This table holds the change in volume per atom, substitution energy and distance to the site's neighbours for 8 point defects in crystals that contain oxygen. None of it is measured: the numbers were computed with SevenNet-l3i5, using SevenNet 0.13.0.

```
crystal  crystal structure                                                                 defect  change in volume (%)  substitution energy (eV)  mean distance to neighbours (Å)
Cu2O                 Pn-3m                                              H-doped, cell of 24 atoms                -4.322                       2.5                           1.6543
TiSiO4                  C2                                             Ga-doped, cell of 36 atoms                 1.705                       4.5                           1.8216
Sr2PdO3               Immm                                              N-doped, cell of 30 atoms                 0.625                       4.3                           1.9659
Sr4SnO6               R-3c                                             Ge-doped, cell of 44 atoms                -1.396                      -0.2                           1.9926
MgZnO2                  Cm  In-doped, −1.5% biaxial strain in the (10-10) plane, cell of 36 atoms                 1.226                       0.8                           2.0881
Cu4O3             I4_1/amd                                             Cd-doped, cell of 28 atoms                 3.511                      -0.5                           2.2479
HfNb3O6                R-3                                              Y-doped, cell of 40 atoms                 1.493                       0.2                           2.2577
LiNbO2            P6_3/mmc                                             Br-doped, cell of 32 atoms                35.669                       5.3                           3.0310
```

- There is a rough trend in the table: a larger distance to the site's neighbours mostly comes with a larger change in volume per atom.
- An exception to watch for is Ge-doped Sr4SnO6. Its distance to the site's neighbours of 1.9926 Å is above the 1.8216 Å of Ga-doped TiSiO4, and still its change in volume per atom (-1.396 %) is smaller than that of Ga-doped TiSiO4 (1.705 %).
- Of all the entries, Br-doped LiNbO2 has the largest distance to the site's neighbours, at 3.0310 Å, and H-doped Cu2O has the smallest, at 1.6543 Å.